Crystals that contain selenium: formation energy and density of states at the Fermi level

The formation energy and density of states at the Fermi level of 6 crystals that contain selenium are given below. Each value is a calculated result. The calculations used LDA in the unnamed plane-wave code.

```
crystal    structure  formation energy (eV/atom)  DOS at the Fermi level (states/eV per atom)
GaInTeSe2        R3m                       -0.34                                        0.291
GaAsTeSe2        R3m                       -0.25                                        0.088
GaBiTeSe2        R3m                       -0.29                                        0.113
Ta2Te3Se        P3m1                       -0.45                                        0.840
TiVPb2Se6       Pmm2                       -0.52                                        0.296
Ta2SeS3         P3m1                       -1.14                                        0.790
```

Crystals with a higher density of states at the Fermi level mostly have a lower formation energy. This is a tendency, not a strict rule. An exception: Ta2Te3Se has a density of states at the Fermi level of 0.840 states/eV per atom, above the 0.296 states/eV per atom of TiVPb2Se6. Its formation energy, -0.45 eV/atom, is higher than the -0.52 eV/atom of TiVPb2Se6. Consider the 3 crystals that contain gallium. On average their formation energy is -0.29 eV/atom. The other crystals average -0.70 eV/atom.